Below are the surface energy and mean nearest-neighbour distance of 7 films that contain indium. None of these numbers are measured. They come from PET-OMat-S calculations done in UPET.

| crystal | crystal structure | film | surface energy (J/m²) | mean nearest-neighbour distance (Å) |
|---|---|---|---|---|
| AlIn2As3(11-20) | P3m1 | 8.4 Å | 0.48 | 2.561 |
| Ga4InAs5(100) | Imm2 | 4.1 Å | 0.41 | 2.454 |
| GaInAsP(11-20) | P3m1 | 4.1 Å | 0.42 | 2.405 |
| GaIn3N4(010) | Cm | 8.7 Å | 1.25 | 2.038 |
| AlGaIn2N4(010) | Cm | 5.0 Å | 1.50 | 1.937 |
| VInC2(11-20) | R3m | 8.5 Å | 1.38 | 1.932 |
| Al2GaInN4(100) | I-4 | 6.8 Å | 2.42 | 1.871 |

Crystals with a larger mean nearest-neighbour distance tend to have a lower surface energy, though this is a tendency rather than a strict rule. An example that does not fit is AlIn2As3(11-20) against Ga4InAs5(100): 2.561 Å against 2.454 Å in mean nearest-neighbour distance, but 0.48 J/m² against 0.41 J/m² in surface energy, so the surface energy of AlIn2As3(11-20) is higher.